**Survey of lattice parameter c, maximum zone-centre phonon frequency without LO shift and mean nearest-neighbour distance across crystals of the NiAs type**

Calculations with LDA in VASP give the lattice parameter c, maximum zone-centre phonon frequency without LO shift and mean nearest-neighbour distance of 14 crystals of the NiAs type. The table collects the results.

```
crystal,c (Å),"max. phonon at Γ, no LO shift (cm⁻¹)",mean nearest-neighbour distance (Å)
GaN,4.9988,615,2.1107
CoS,4.9813,329,2.2695
TiS,6.3610,372,2.4317
TaS,6.6315,403,2.4867
NiSn,4.9847,266,2.5306
CoTe,5.1637,252,2.5581
NiTe,5.1406,217,2.5922
RhSn,5.6612,215,2.6455
PdSn,5.4626,229,2.7017
ZrSe,7.3251,236,2.7098
PdTe,5.5678,191,2.7642
AuSn,5.5003,169,2.7966
ZrTe,7.8081,207,2.8826
BaS,7.6081,236,3.1443
```

An inverse trend is visible. Crystals with a higher maximum zone-centre phonon frequency without LO shift mostly show a smaller mean nearest-neighbour distance. BaS is an exception. Its maximum zone-centre phonon frequency without LO shift is higher than that of RhSn (236 cm⁻¹ against 215 cm⁻¹). Yet its mean nearest-neighbour distance, 3.1443 Å, is larger than that of RhSn, 2.6455 Å.